**Calculated band gap, ionisation energy and electron affinity of films with (010) faces**

Calculated values of the band gap, ionisation energy and electron affinity are presented for 13 films with (010) faces. The calculations were carried out with SIESTA at the WC level. The crystal structures had previously been relaxed with r2SCAN.

\begin{tabular}{lrrrrr}
\hline
crystal & crystal structure & film & band gap (eV) & ionisation energy (eV) & electron affinity (eV) \\
\hline
Na5LiC6(010) & Imm2 & 18.2 Å & 3.3 & 4.5 & 1.2 \\
Ge2Sb2Te5(010) & Cm & 6.0 Å & 0.8 & 4.6 & 3.8 \\
In3SbAsP(010) & Cm & 8.9 Å & 1.1 & 4.8 & 3.7 \\
Sc2Ge2Te4Se(010) & Cm & 8.6 Å & 0.9 & 4.8 & 3.9 \\
Sn2Te5(010) & C2/m & 4.3 Å & 1.1 & 4.8 & 3.8 \\
Ge2TeSe(010) & Cm & 8.1 Å & 0.9 & 4.9 & 4.1 \\
AlGaInAs3(010) & Imm2 & 6.2 Å & 0.3 & 5.0 & 4.7 \\
Al3GaIn2As3P3(010) & Cm & 18.2 Å & 1.1 & 5.1 & 4.0 \\
ZnSnAsP(010) & Cc & 4.1 Å & 1.1 & 5.2 & 4.2 \\
MgZnO2(010) & Pmc2\_1 & 5.6 Å & 2.3 & 5.3 & 3.0 \\
CuPbAsO4(010) & P-1 & 11.4 Å & 2.1 & 5.6 & 3.5 \\
Li2TiO3(010) & C2/c & 12.8 Å & 1.9 & 6.2 & 4.4 \\
ScTaO4(010) & P2/c & 17.0 Å & 4.0 & 6.7 & 2.8 \\
\hline
\end{tabular}

A larger band gap is, for the most part, accompanied by a smaller electron affinity. Comparing Li2TiO3(010) with Ge2Sb2Te5(010) illustrates a departure from the trend. With a band gap of 1.9 eV against 0.8 eV, Li2TiO3(010) might be expected to follow the pattern, yet its electron affinity of 4.4 eV is larger than the 3.8 eV found for Ge2Sb2Te5(010). Another deviation concerns ZnSnAsP(010) and Sc2Ge2Te4Se(010). Although the band gap of ZnSnAsP(010) is larger (1.1 eV versus 0.9 eV), its electron affinity is larger (4.2 eV versus 3.9 eV).